The values below were calculated, not measured. They cover work function, density of states near the Fermi level and surface energy for 17 films with (100) faces that contain nickel and were obtained with PBE in GPAW 26.7.0.

```
crystal          crystal structure    film  work function (eV)  DOS within 0.2 eV of the Fermi level (states/eV per atom)  surface energy (J/m²)
NiPtGe(100)                  I-4m2   9.7 Å               4.853                                                        0.5                  1.261
FeCoNi(100)                   I4mm   5.0 Å               4.462                                                        1.2                  2.362
HfNi2Si2(100)               I4/mmm   3.8 Å               4.423                                                        0.6                  2.015
Ni5Ag2(100)                   C2/m   5.1 Å               4.569                                                        1.2                  1.435
Al2NiPt(100)                Pmn2_1   6.2 Å               4.679                                                        0.5                  1.591
Ti2Ni2SiGe(100)             Pmn2_1   7.4 Å               4.423                                                        1.1                  2.339
TiNiSi2(100)                Pmn2_1   9.5 Å               4.297                                                        0.5                  1.317
InNi2Sb(100)                Pmn2_1   3.8 Å               4.327                                                        0.9                  0.819
Ni3Pd(100)                    Pmmn   8.4 Å               5.056                                                        2.0                  1.630
Ni3Cu(100)                  I4/mmm   7.1 Å               4.824                                                        1.5                  2.046
FeNi(100)                   P4/nmm   3.7 Å               4.264                                                        1.2                  2.352
NbAl2Ni(100)                 I-4m2   7.6 Å               3.996                                                        0.9                  1.812
ZnAl2Ni(100)                P2_1/m  12.4 Å               4.121                                                        0.4                  1.109
NiPtSi2(100)                Pmn2_1  10.6 Å               4.868                                                        0.4                  1.571
NiSi(100)                     Pnma   7.7 Å               4.805                                                        0.5                  2.080
BaNiCuAs2(100)               I-4m2   6.3 Å               3.570                                                        0.8                  0.736
CoNiSiGe(100)                 P2_1   9.1 Å               4.534                                                        0.5                  0.853
```

Across these crystals, the surface energy showed no clear dependence on the work function. The work function was almost equal for NiPtGe(100) and NiSi(100), at 4.853 eV and 4.805 eV, while the surface energy differed clearly, at 1.261 J/m² and 2.080 J/m².